## Crystals of space group Pnma that contain sulfur: calculated volume per atom, density and band gap

Calculations with PBEsol in the unnamed plane-wave code were carried out for 6 crystals of space group Pnma that contain sulfur, and the resulting volume per atom, density and band gap are collected below.

| crystal | volume per atom (Å³) | density (g/cm³) | band gap (eV) |
|---|---|---|---|
| SbSI | 29.0 | 5.36 | 1.6 |
| Bi2S3 | 24.3 | 7.04 | 1.3 |
| Sb2S3 | 23.6 | 4.78 | 1.2 |
| BaZrS3 | 24.3 | 4.45 | 0.9 |
| GeS | 19.6 | 4.44 | 0.8 |
| SnS | 23.4 | 5.35 | 0.7 |

Crystals with a larger band gap tend to have a larger volume per atom as well, though not without exceptions. The tendency does not hold for Sb2S3 compared with BaZrS3. With band gap values of 1.2 eV and 0.9 eV, their volumes per atom are 23.6 Å³ and 24.3 Å³, so the volume per atom of Sb2S3 is smaller.